For 8 crystals of space group R3m, the minimum direct gap and formation energy were computed with PBEsol using the unnamed code, and the results are given in the table.

| crystal | minimum direct gap (eV) | formation energy (eV/atom) |
|---|---|---|
| GeTe | 0.524 | -0.099 |
| AlGa2InP4 | 0.889 | -0.375 |
| Zn2Cd2HgS5 | 0.608 | -0.597 |
| Cd5Se2S3 | 0.636 | -0.606 |
| Y2Al2InN5 | 1.252 | -1.029 |
| Mg5Zn3S8 | 1.196 | -1.136 |
| Si3SnO8 | 3.226 | -2.376 |
| CaTiO3 | 3.025 | -3.193 |

As a rule, though with some exceptions, the formation energy is lower for crystals whose minimum direct gap is larger. The tendency does not hold for AlGa2InP4 and Zn2Cd2HgS5: AlGa2InP4 has the larger minimum direct gap of the two, 0.889 eV against 0.608 eV, but its formation energy, -0.375 eV/atom, is higher than that of Zn2Cd2HgS5, -0.597 eV/atom. Values of the minimum direct gap extend from 3.226 eV in the case of Si3SnO8 to 0.524 eV in the case of GeTe.

Calculations of this kind do not show whether all of these crystals can be made, and some of them exist only on paper.